Listed below are 9 point defects in crystals that contain nitrogen together with their defect formation energy and density of states near the Fermi level. These quantities were computed with PBEsol, and the calculations were run in GPAW.

```
crystal   crystal structure                                             defect  defect formation energy (eV)  DOS within 0.4 eV of the Fermi level (states/eV per atom)
Ba2N                   R-3m                        N vacancy, cell of 35 atoms                         0.576                                                      0.654
Ti2Mo2CN              I-4m2                       Mo vacancy, cell of 29 atoms                         2.619                                                      0.636
W2MoN3                P-6m2                 W-on-Mo antisite, cell of 24 atoms                         0.464                                                      0.471
ZrTiNO                  R3m                       Ti vacancy, cell of 27 atoms                         1.243                                                      0.365
Hf3TiN4               Pm-3m                Ti-on-Hf antisite, cell of 32 atoms                         0.032                                                      0.359
Ti4C3N                Pm-3m                   O interstitial, cell of 33 atoms                         2.155                                                      0.250
In3SbPN                P3m1                 P-on-Sb antisite, cell of 24 atoms                        −0.577                                                      0.192
TaNb2N3               P-62m                Nb-on-Ta antisite, cell of 36 atoms                        −0.045                                                      0.106
TaNbN2                 Pmm2  Nb-on-Ta antisite (site 2 of 2), cell of 24 atoms                        −0.060                                                      0.099
```

Crystals with a higher density of states near the Fermi level generally have a higher defect formation energy as well, although the relation is not strict. The W-on-Mo antisite in W2MoN3 and the O interstitial in Ti4C3N do not follow the tendency. The density of states near the Fermi level is 0.471 states/eV per atom for the W-on-Mo antisite in W2MoN3 and 0.250 states/eV per atom for the O interstitial in Ti4C3N, so higher for the W-on-Mo antisite in W2MoN3, while the defect formation energy of the W-on-Mo antisite in W2MoN3 (0.464 eV) is lower than that of the O interstitial in Ti4C3N (2.155 eV). Among the crystals in the table, 4 contain titanium. Their mean defect formation energy is 1.512 eV, compared with 0.072 eV for the remainder.